## Crystals of space group P4_2/mnm: minimum direct gap, density and mean nearest-neighbour distance

In this example, 10 crystals of space group P4_2/mnm are compared. Their minimum direct gap, density and mean nearest-neighbour distance were calculated with LDA, using GPAW. The column of mean atomic mass was not produced by the calculations. It is simply worked out from the formula. The densities given by LDA are usually slightly too high, because the volumes it gives are usually slightly smaller than measured.

```
crystal  minimum direct gap (eV)  density (g/cm³)  mean nearest-neighbour distance (Å)  mean atomic mass (u)
HfO2                       3.843              9.6                               2.0654                 70.16
GeO2                       1.723              6.3                               1.8767                 34.88
BaO                        1.686              4.9                               2.5310                 76.66
TiO2                       1.851              4.4                               1.9321                 26.62
AlSb                       0.955              4.1                               2.6281                 74.37
AlAs                       1.507              3.6                               2.4243                 50.95
AlN                        3.997              3.2                               1.8565                 20.49
BeO                        7.301              2.9                               1.6100                 12.51
MgO                        3.563              2.8                               1.9333                 20.15
AlP                        1.694              2.3                               2.3376                 28.98
```

When the crystals are compared in pairs, the one with the larger minimum direct gap usually has the smaller mean nearest-neighbour distance. The trend does not hold everywhere. Compared with GeO2, HfO2 has a larger minimum direct gap (3.843 eV against 1.723 eV), but its mean nearest-neighbour distance is larger (2.0654 Å against 1.8767 Å).

The smallest minimum direct gap in this set, 0.955 eV, belongs to AlSb, and the largest minimum direct gap, 7.301 eV, belongs to BeO. GeO2 and AlP have nearly the same minimum direct gap, 1.723 eV and 1.694 eV, but clearly different values of mean nearest-neighbour distance: 1.8767 Å for GeO2 and 2.3376 Å for AlP.